## Table of elastic constant C44, Debye temperature, density and elastic constant C11 for crystals with the rock-salt structure

For 7 crystals with the rock-salt structure I calculated the elastic constant C44, Debye temperature, density and elastic constant C11 with LDA in the unnamed code. The results are in the table that follows.

```json
[
  {"crystal": "ScN", "C44 (GPa)": 176, "elastic Debye temperature (K)": 927.80, "density (g/cm³)": 4.5, "C11 (GPa)": 466},
  {"crystal": "VB", "C44 (GPa)": 111, "elastic Debye temperature (K)": 847.19, "density (g/cm³)": 5.5, "C11 (GPa)": 622},
  {"crystal": "CrN", "C44 (GPa)": 71, "elastic Debye temperature (K)": 691.11, "density (g/cm³)": 6.9, "C11 (GPa)": 653},
  {"crystal": "GeS", "C44 (GPa)": 38, "elastic Debye temperature (K)": 432.25, "density (g/cm³)": 4.7, "C11 (GPa)": 211},
  {"crystal": "GeSe", "C44 (GPa)": 34, "elastic Debye temperature (K)": 352.20, "density (g/cm³)": 6.0, "C11 (GPa)": 198},
  {"crystal": "GeTe", "C44 (GPa)": 31, "elastic Debye temperature (K)": 304.77, "density (g/cm³)": 6.6, "C11 (GPa)": 183},
  {"crystal": "PbS", "C44 (GPa)": 20, "elastic Debye temperature (K)": 236.13, "density (g/cm³)": 8.0, "C11 (GPa)": 162}
]
```

PbS has the highest density in the table, at 8.0 g/cm³, and ScN the lowest density, at 4.5 g/cm³. Density and elastic constant C44 broadly move in opposite directions. Most crystals with a higher density have a lower elastic constant C44. An example against the trend: CrN has a higher density than GeSe, 6.9 g/cm³ compared with 6.0 g/cm³, and still a higher elastic constant C44, 71 GPa compared with 34 GPa. In GeS 4.7 g/cm³, GeSe 6.0 g/cm³, GeTe 6.6 g/cm³, where a single element is replaced by the next one down its group each time, the density increases throughout.